Calculated values of the maximum gap near the Fermi level, distance to the site's neighbours and change in volume per atom are reported here for 8 point defects in crystals that contain yttrium. All calculations used PBEsol as implemented in VASP 6.6.1.

| crystal | crystal structure | defect | max. gap near the Fermi level (eV) | mean distance to neighbours (Å) | change in volume (%) |
|---|---|---|---|---|---|
| YSc3Al2N6 | Pmm2 | 8.33% O | 0.535 | 2.245 | −0.425 |
| YAlO3 | Imma | Cd-doped, cell of 40 atoms | 4.263 | 2.337 | 0.113 |
| YSc2In2N5 | R3m | 16.7% Zr | 0.552 | 2.247 | 0.281 |
| Y2Sc4O9 | R3 | 11.1% N | 2.360 | 2.353 | 0.648 |
| Y3ScO6 | R3 | Bi-doped, cell of 30 atoms | 3.344 | 2.371 | 1.351 |
| YAl2InN4 | P3m1 | 25% O, +3% biaxial strain in the (0001) plane | 0.215 | 2.246 | 1.921 |
| YTaO4 | P2/c | 6.25% P | 1.007 | 2.383 | 5.068 |
| YScO3 | R3c | 16.7% Cl | 3.939 | 2.672 | 14.640 |

The maximum gap near the Fermi level ranges from 0.215 eV for YAl2InN4 with 25% O to 4.263 eV for Cd-doped YAlO3. The table shows a tendency for distance to the site's neighbours and maximum gap near the Fermi level to increase together: where the distance to the site's neighbours is larger, the maximum gap near the Fermi level is mostly larger. The tendency does not hold for YTaO4 with 6.25% P and Cd-doped YAlO3. Although YTaO4 with 6.25% P has a larger distance to the site's neighbours (2.383 Å, against 2.337 Å for Cd-doped YAlO3), its maximum gap near the Fermi level of 1.007 eV is smaller than the 4.263 eV of Cd-doped YAlO3. The 5 crystals that contain oxygen have a mean maximum gap near the Fermi level of 2.983 eV, compared with 0.434 eV for the rest.